The table below lists the density, mean nearest-neighbour distance and net spin moment per atom of 9 crystals of space group I4/mmm, calculated with r2SCAN in VASP 6.6.1.

```
crystal        density (g/cm³)  mean nearest-neighbour distance (Å)  net moment per atom (μB)
VRh2Sn                  10.226                                 2.73                      0.47
CoPd8                   11.431                                 2.71                      0.57
Eu4As2O                  7.237                                 2.67                      4.00
V3GaCo4                  8.001                                 2.46                      0.75
Co5Ni4                   9.213                                 2.45                      1.31
Al3Fe2                   5.302                                 2.43                      0.01
Hf5TiCr2N8              11.063                                 2.16                      0.38
Ba4TiTa2FeO12            7.443                                 2.14                      0.21
Sr2MnO4                  5.443                                 2.08                      0.00
```

The mean nearest-neighbour distance ranges from 2.08 Å for Sr2MnO4 to 2.73 Å for VRh2Sn. Where the net spin moment per atom is larger, the mean nearest-neighbour distance is mostly larger as well. For Co5Ni4 (net spin moment per atom 1.31 μB, mean nearest-neighbour distance 2.45 Å) and VRh2Sn (net spin moment per atom 0.47 μB, mean nearest-neighbour distance 2.73 Å), the tendency fails: the larger net spin moment per atom belongs to Co5Ni4, yet its mean nearest-neighbour distance is smaller.